## Data on Poisson's ratio, longitudinal speed of sound, transverse speed of sound and density for crystals of space group P4/mmm

For 14 crystals of space group P4/mmm, the Poisson's ratio, longitudinal speed of sound, transverse speed of sound and density were calculated with MACE-MPA-0 using MACE 0.3.16 and are given below.

```
crystal	Poisson's ratio	longitudinal speed of sound (km/s)	transverse speed of sound (km/s)	density (g/cm³)
GeSnPb2Se4	0.30	3.4	1.8	6.85
Li2BiSbS4	0.27	4.7	2.7	4.67
Nb2CoCu	0.36	5.1	2.3	8.66
CuRu	0.37	5.2	2.4	10.52
Fe5Co3Pt2	0.32	5.3	2.7	11.11
BaHf2PbO6	0.27	5.6	3.2	9.05
Ba2CaHf3O9	0.27	6.1	3.4	7.59
NbVMo2	0.38	6.1	2.7	8.80
Mg5HgO6	0.26	6.3	3.6	5.32
HfMoSi4	0.21	6.9	4.2	7.46
BaSrGe2O6	0.22	6.9	4.1	6.45
NaTi2BiO6	0.29	6.9	3.8	5.92
BaZrAl2O6	0.24	7.5	4.4	5.78
ZrTiCN	0.23	8.9	5.2	6.05
```

- In most cases, the transverse speed of sound is lower where the Poisson's ratio is higher.
- The trend does not hold for NbVMo2 and GeSnPb2Se4. Although the Poisson's ratio of NbVMo2 is higher (0.38 versus 0.30), its transverse speed of sound, 2.7 km/s, is higher than that of GeSnPb2Se4, 1.8 km/s.
- NbVMo2 has the highest Poisson's ratio in the table at 0.38, while HfMoSi4 has the lowest at 0.21.